The Poisson's ratio, maximum zone-centre phonon frequency without LO shift and longitudinal speed of sound of crystals of three elements

The table below listed the Poisson's ratio, maximum zone-centre phonon frequency without LO shift and longitudinal speed of sound of 8 crystals of three elements, all calculated with SevenNet-l3i5 in SevenNet 0.13.0.

| crystal | Poisson's ratio | max. phonon at Γ, no LO shift (cm⁻¹) | longitudinal speed of sound (km/s) |
|---|---|---|---|
| GdNbS4 (C2/c) | 0.33 | 409.7 | 4.636 |
| RbSnF3 (cubic perovskite) | 0.33 | 140.4 | 4.034 |
| MgGeAs2 (Pna2_1) | 0.36 | 270.2 | 4.413 |
| Hf3VO8 (C2/m) | 0.32 | 770.0 | 6.324 |
| ScNbO4 (P2_1) | 0.30 | 759.7 | 7.760 |
| Zr3HfO8 (P1) | 0.30 | 721.4 | 6.617 |
| Ga2CdO4 (Cc) | 0.35 | 712.5 | 4.167 |
| CoNiPt2 (P2/m) | 0.36 | 269.0 | 4.720 |

In this set, the maximum zone-centre phonon frequency without LO shift ranged from 140.4 cm⁻¹ for RbSnF3 to 770.0 cm⁻¹ for Hf3VO8. As a rule, though not without exceptions, the crystals with the higher maximum zone-centre phonon frequency without LO shift were also those with the higher longitudinal speed of sound. This did not hold for Ga2CdO4 and CoNiPt2. Although the maximum zone-centre phonon frequency without LO shift was higher for Ga2CdO4 (712.5 cm⁻¹) than for CoNiPt2 (269.0 cm⁻¹), the longitudinal speed of sound of Ga2CdO4 (4.167 km/s) was lower than that of CoNiPt2 (4.720 km/s). For the 4 entries that contain oxygen, the mean maximum zone-centre phonon frequency without LO shift came to 740.9 cm⁻¹, whereas the other entries gave 272.3 cm⁻¹. Nearly equal maximum zone-centre phonon frequencies without LO shift did not mean similar longitudinal speeds of sound: Zr3HfO8 and Ga2CdO4, at 721.4 cm⁻¹ and 712.5 cm⁻¹, had longitudinal speeds of sound of 6.617 km/s and 4.167 km/s.